Calculated minimum direct gap and density of crystals that contain oxygen

Here the calculated minimum direct gap and density are shown for 10 crystals that contain oxygen. The values come from r2SCAN calculations carried out in the unnamed code.

| crystal | structure | minimum direct gap (eV) | density (g/cm³) |
|---|---|---|---|
| BaHf2PbO6 | Amm2 | 4.43 | 9.2 |
| LaAl2BiO6 | P4_2/mcm | 3.50 | 7.6 |
| BaZr2PbO6 | Cm | 4.34 | 7.0 |
| HfSiGe2O8 | Cmm2 | 3.11 | 6.8 |
| Li2PbSb2O7 | I4/mmm | 1.85 | 6.7 |
| Zn2Cd3Sn3O8 | C2 | 1.28 | 6.6 |
| CaHfAl2O6 | P4/mmm | 3.38 | 6.3 |
| La3NbO7 | Pnma | 3.46 | 6.2 |
| BaSrO2 | P4/mmm | 2.64 | 5.5 |
| SiO2 | P6_322 | 6.22 | 2.1 |

- The density ranges from 2.1 g/cm³ for SiO2 to 9.2 g/cm³ for BaHf2PbO6.
- In this table, the minimum direct gap and the density show no clear relation to each other.
- If only the 3 crystals that contain lead are considered, the mean density is 7.6 g/cm³. The remaining crystals give a mean of 5.9 g/cm³.